# Calculated substitution energy and density of states near the Fermi level for copper-doped crystals

For 8 copper-doped crystals, the table gives the substitution energy and density of states near the Fermi level as calculated in the unnamed code at the r2SCAN level.

| crystal | crystal structure | defect | substitution energy (eV) | DOS within 0.4 eV of the Fermi level (states/eV per atom) |
|---|---|---|---|---|
| NaAg2 | P6/mmm | Cu-doped, cell of 27 atoms | 0.56 | 0.261 |
| ZnGaAu | P-62m | Cu-doped, cell of 27 atoms | 0.22 | 0.268 |
| Al3Ir | P6_3/mmc | Cu-doped, cell of 48 atoms | -0.30 | 0.280 |
| In3Au4Sn3 | P3m1 | Cu-doped, cell of 30 atoms | 0.55 | 0.342 |
| NiPdSi | P-62m | Cu-doped, cell of 27 atoms | 1.79 | 0.365 |
| GaNi | CsCl type | Cu-doped, cell of 32 atoms | 0.70 | 0.410 |
| TiAu | P4/nmm | Cu-doped, cell of 32 atoms | 0.73 | 0.535 |
| CrB | Cmcm | Cu-doped, cell of 24 atoms | 1.79 | 0.598 |

Cu-doped CrB has the highest density of states near the Fermi level in the table, 0.598 states/eV per atom, and Cu-doped NaAg2 has the lowest density of states near the Fermi level, 0.261 states/eV per atom. There is a tendency for the substitution energy to be higher when the density of states near the Fermi level is higher. The tendency does not hold for Cu-doped Al3Ir and Cu-doped NaAg2. Although Cu-doped Al3Ir has a higher density of states near the Fermi level (0.280 states/eV per atom against 0.261 states/eV per atom), its substitution energy of -0.30 eV is lower than the 0.56 eV of Cu-doped NaAg2. Defect energies are given for neutral defects, with atoms exchanged with the pure elements.